The values below were calculated, not measured. They cover formation energy, volume per atom and density for 7 crystals that contain iron and were obtained with PET-OMat-S in UPET 0.3.1. The mean atomic mass needed no calculation beyond the formula.

| crystal | mean atomic mass (u) | formation energy (eV/atom) | volume per atom (Å³) | density (g/cm³) |
|---|---|---|---|---|
| FeIr2Sn (Heusler) | 139.7 | 0.062 | 15.63 | 14.84 |
| Fe3Sn2 (R-3m) | 81.0 | 0.011 | 16.25 | 8.27 |
| Fe13Co3 (P4/mmm) | 56.4 | −0.029 | 11.49 | 8.15 |
| Mn3Fe3Ge2 (Pmmm) | 59.7 | −0.100 | 11.57 | 8.57 |
| FeNi2Pt3 (P2/m) | 126.4 | −0.161 | 13.23 | 15.87 |
| ScNbFe4 (P-6m2) | 60.2 | −0.187 | 13.59 | 7.36 |
| V4Fe4N (Imm2) | 49.0 | −0.197 | 11.23 | 7.25 |

The volume per atom ranged from 11.23 Å³ for V4Fe4N to 16.25 Å³ for Fe3Sn2. In most pairs of crystals, the one with the higher mean atomic mass also had the larger volume per atom. FeIr2Sn and Fe3Sn2 did not fit the tendency. FeIr2Sn had the higher mean atomic mass, 139.7 u against 81.0 u, and still the smaller volume per atom, 15.63 Å³ against 16.25 Å³.